The formation energies of 7 crystals of space group C222 were calculated with r2SCAN, using GPAW, and are given in the table. The mean atomic mass is fixed by the formula and is not a result of the runs.

\begin{tabular}{lrr}
\hline
crystal & mean atomic mass (u) & formation energy (eV/atom) \\
\hline
Zr3TaSi8 & 57 & -0.51 \\
TiTa2WSi4Ge4 & 83 & -0.23 \\
ZnBe2Cl6 & 33 & -1.43 \\
Ti2NbVSi8 & 39 & -0.50 \\
CdHgAs2P2 & 87 & -0.06 \\
TaNb3Si8 & 57 & -0.49 \\
Ta2NbAl6 & 69 & -0.10 \\
\hline
\end{tabular}

The highest formation energy belongs to CdHgAs2P2 (-0.06 eV/atom), the lowest formation energy to ZnBe2Cl6 (-1.43 eV/atom). A higher mean atomic mass generally goes with a higher formation energy here, though not in every case. Zr3TaSi8 and Ti2NbVSi8 go against this: Zr3TaSi8 has the higher mean atomic mass (57 u against 39 u) but the lower formation energy (-0.51 eV/atom against -0.50 eV/atom).